Below are calculated values of net spin moments per atom for 14 crystals that contain manganese. The calculations used WC in SIESTA 5.4.2. All calculations start from structures that had been relaxed with PBE. The mean atomic mass is given for reference. It follows from the formula alone.

| crystal | structure | net moment per atom (μB) | mean atomic mass (u) |
|---|---|---|---|
| MgMn2O4 | Fddd | 0.00 | 28.3 |
| MnCo3 | P2/m | 2.05 | 57.9 |
| MnS | NiAs type | 0.00 | 43.5 |
| MnFe3 | P2/m | 1.86 | 55.6 |
| SrMn2O4 | Fddd | 0.00 | 37.4 |
| Ta3Mn3Sb2 | Pmm2 | 0.72 | 118.9 |
| LuMn6Sn6 | P6/mmm | 1.02 | 93.6 |
| MnCoP | Pnma | 1.00 | 48.3 |
| MnSnSe3 | R3 | 0.70 | 82.1 |
| MnCoB2 | Pmn2_1 | 0.49 | 33.9 |
| Mn6GaInC2 | P4/mmm | 1.02 | 53.8 |
| LaMnO3 | R-3c | 0.80 | 48.4 |
| MnNi3 | Pmmm | 1.24 | 57.8 |
| BaCaMn2O6 | P4/mmm | 0.60 | 38.3 |

A higher mean atomic mass usually goes with a larger net spin moment per atom here. This is a tendency, not a strict rule. Ta3Mn3Sb2 has a higher mean atomic mass than MnFe3, at 118.9 u against 55.6 u. Yet its net spin moment per atom is smaller, at 0.72 μB against 1.86 μB. Split the table into the 4 crystals that contain oxygen and the rest. The mean net spin moment per atom is 0.35 μB for the first group and 1.01 μB for the second.